### Maximum gap near the Fermi level and maximum atomic spin moment of point defects in crystals that contain oxygen

Listed here are 10 point defects in crystals that contain oxygen together with their maximum gap near the Fermi level and maximum atomic spin moment, each obtained from an HSE06 calculation in VASP 6.6.1. Structural relaxation was done separately, with LDA, prior to the calculations reported here.

```
crystal     crystal structure                                      defect  max. gap near the Fermi level (eV)  max. spin moment of an atom (μB)
LiGaO2                   R-3m         Li-on-Ga antisite, cell of 28 atoms                                 5.4                              0.27
LaYO3                    P3m1                La vacancy, cell of 29 atoms                                 5.0                              0.31
Ba3ZrHf2O9             P4/mmm                  Ga-doped, cell of 30 atoms                                 4.7                              0.12
MgScGaO4                  R3m                  Ti-doped, cell of 28 atoms                                 4.3                              0.88
Li2MnO3                  C2/m  Li vacancy (site 3 of 3), cell of 35 atoms                                 3.4                              2.87
Ba2CaWO6                 I4/m                Ba vacancy, cell of 29 atoms                                 3.3                              0.53
CsKO             half-Heusler                 K vacancy, cell of 47 atoms                                 2.8                              0.07
NbBO4                I4_1/amd                 B vacancy, cell of 35 atoms                                 2.4                              0.57
Ba2CaMoO6                I4/m                                     16.7% F                                 2.0                              0.79
InCuO2               P6_3/mmc                                     6.25% N                                 1.7                              0.28
```

No consistent pattern links the maximum atomic spin moment to the maximum gap near the Fermi level among these crystals. At 2.87 μB, the maximum atomic spin moment of the Li vacancy in Li2MnO3 is the largest listed, whereas that of the K vacancy in CsKO, at 0.07 μB, is the smallest.